For 14 crystals that contain antimony, density and volume per atom were computed at the PET-OMat-S level with UPET 0.3.1, as listed below. The mean atomic mass is not a calculated result. It follows from the formula.

```
crystal          structure  mean atomic mass (u)  density (g/cm³)  volume per atom (Å³)
PbSb                P4/mmm                   164             8.51                  32.1
TaFeSb        half-Heusler                   120            11.29                  17.6
In2AgSn2Sb           P-6m2                   116             7.32                  26.3
ScGeSnSb3Te8            Pm                   116             5.95                  32.4
In6Sb5P               Pmm2                   111             5.30                  34.7
Ga2InSb3              Imm2                   103             5.35                  32.1
Mn3Ni2PtSb3           P3m1                    94             8.51                  18.3
CaGa2Sb2              R-3m                    85             4.86                  28.9
Al5InSb6              P31m                    82             4.35                  31.2
Al4Sb3As                Cm                    69             4.00                  28.4
GaSb2N3                 Cm                    59             5.76                  17.1
TaBiSb2O10            Amm2                    57             5.29                  17.8
GaBSbN                 R3m                    54             5.77                  15.6
Li2SbH2Cl               Pm                    29             2.51                  19.1
```

The density is highest for TaFeSb at 11.29 g/cm³ and lowest for Li2SbH2Cl at 2.51 g/cm³. The density and the mean atomic mass tend to increase together across the table. GaBSbN and CaGa2Sb2 go against this: GaBSbN has the higher density (5.77 g/cm³ against 4.86 g/cm³), yet its mean atomic mass is lower, 54 u against 85 u. The lower density of CaGa2Sb2 comes from the room its atoms take up. Its volume per atom is 28.9 Å³, compared with 15.6 Å³ for GaBSbN, and this more than offsets the heavier atoms. Mn3Ni2PtSb3 and ScGeSnSb3Te8 also go against the tendency. The density of Mn3Ni2PtSb3 is higher, 8.51 g/cm³ compared with 5.95 g/cm³, while the mean atomic mass of Mn3Ni2PtSb3 is lower, 94 u compared with 116 u for ScGeSnSb3Te8. Although the atoms of ScGeSnSb3Te8 are heavier on average than those of Mn3Ni2PtSb3, ScGeSnSb3Te8 is less dense. The volume per atom is 32.4 Å³ against 18.3 Å³, and since density is mean atomic mass divided by volume per atom, this explains the difference.